### Films with (11-20) faces that contain nitrogen: mean nearest-neighbour distance and surface energy

Listed below are mean nearest-neighbour distance and surface energy of 8 films with (11-20) faces that contain nitrogen. All values were calculated with PET-OMAD-S using UPET 0.3.1.

| crystal | crystal structure | film | mean nearest-neighbour distance (Å) | surface energy (J/m²) |
|---|---|---|---|---|
| TaN(11-20) | WC type | 10.2 Å | 2.147 | 3.05 |
| Ga2PN(11-20) | R3m | 7.0 Å | 2.010 | 0.60 |
| YScInN3(11-20) | P3m1 | 8.4 Å | 2.182 | 2.15 |
| Hf2AgN3(11-20) | R-3m | 6.5 Å | 2.016 | 1.73 |
| Ga5AsP2N2(11-20) | R3m | 3.6 Å | 2.045 | 0.40 |
| AlBPN(11-20) | P3m1 | 7.9 Å | 1.708 | 1.45 |
| HfTaN2(11-20) | P-6m2 | 9.0 Å | 2.124 | 2.49 |
| Hf2SN2(11-20) | P6_3/mmc | 3.6 Å | 2.105 | 1.54 |

Where the surface energy is higher, the mean nearest-neighbour distance is mostly larger too. AlBPN(11-20) and Ga5AsP2N2(11-20) go against this tendency. The surface energy of AlBPN(11-20) is 1.45 J/m² and that of Ga5AsP2N2(11-20) is 0.40 J/m², but the mean nearest-neighbour distance of AlBPN(11-20), 1.708 Å, is smaller than that of Ga5AsP2N2(11-20), 2.045 Å. YScInN3(11-20) has the largest mean nearest-neighbour distance in the table, 2.182 Å. The smallest belongs to AlBPN(11-20), with 1.708 Å.